**Crystals that contain molybdenum and their calculated formation energy, mean nearest-neighbour distance and minimum direct gap**

The formation energy, mean nearest-neighbour distance and minimum direct gap of the 6 crystals that contain molybdenum in the following table are calculated values, obtained with vdW-DF-C09 as implemented in SIESTA 5.4.2.

```json
[
  {"crystal": "WMoO6", "structure": "Pm", "formation energy (eV/atom)": -2.1844, "mean nearest-neighbour distance (Å)": 1.7908, "minimum direct gap (eV)": 2.1},
  {"crystal": "In2MoO6", "structure": "P-31m", "formation energy (eV/atom)": -1.7938, "mean nearest-neighbour distance (Å)": 1.9885, "minimum direct gap (eV)": 2.0},
  {"crystal": "CdMoSnO6", "structure": "P312", "formation energy (eV/atom)": -1.8338, "mean nearest-neighbour distance (Å)": 1.9955, "minimum direct gap (eV)": 1.8},
  {"crystal": "WMoTeS3", "structure": "P2_1/m", "formation energy (eV/atom)": -0.9230, "mean nearest-neighbour distance (Å)": 2.4631, "minimum direct gap (eV)": 1.1},
  {"crystal": "MoSe2", "structure": "P6_3/mmc", "formation energy (eV/atom)": -0.7148, "mean nearest-neighbour distance (Å)": 2.5417, "minimum direct gap (eV)": 1.4},
  {"crystal": "WMoTe2Se2", "structure": "P-6m2", "formation energy (eV/atom)": -0.3738, "mean nearest-neighbour distance (Å)": 2.6424, "minimum direct gap (eV)": 0.8}
]
```

In general, a larger mean nearest-neighbour distance goes along with a higher formation energy in this set. This is not without exceptions. CdMoSnO6, whose mean nearest-neighbour distance of 1.9955 Å is larger than that of In2MoO6 (1.9885 Å), has a formation energy of −1.8338 eV/atom, which is lower than the −1.7938 eV/atom of In2MoO6. The mean nearest-neighbour distance is largest for WMoTe2Se2, at 2.6424 Å, and smallest for WMoO6, at 1.7908 Å.